Values of maximum zone-centre phonon frequency without LO shift and minimum optical phonon frequency are given for 13 crystals that contain oxygen. All were obtained from SevenNet-l3i5+D3(BJ) calculations performed with SevenNet.

```
crystal	max. phonon at Γ, no LO shift (cm⁻¹)	min. optical phonon at Γ (cm⁻¹)
Na2HfZnO4 (C2/m)	602.39	103.40
Na2InH4O4F (P4/nmm)	3384.12	-32.42
Zn3CdO4 (Amm2)	535.13	57.23
Ti2SnPb3O9 (Cm)	767.91	-35.64
Si2GeSnO8 (Cmm2)	860.49	170.90
BaAl2PbO6 (R32)	727.61	-145.55
SrTi2PbO6 (P4mm)	758.18	38.00
BaCaSn2O6 (P4/mmm)	776.66	-122.10
HfGeO4 (Cmmm)	775.59	137.09
KNaI2O8 (R-3m)	842.03	39.32
YTaPb2O6 (Amm2)	766.41	38.73
Mg4ZnO5 (R-3m)	633.63	108.24
CaLaScO4 (I4mm)	699.28	-187.44
```

In this table the minimum optical phonon frequency and the maximum zone-centre phonon frequency without LO shift show no clear relation. Among the crystals, the 3 that contain zinc average 89.62 cm⁻¹ in minimum optical phonon frequency, against -9.91 cm⁻¹ for the remainder. A negative entry in the phonon table represents an imaginary frequency, and the structure in this form is therefore not stable. It cannot be inferred from these calculations that all of the crystals are obtainable in practice, and some have so far been proposed only theoretically.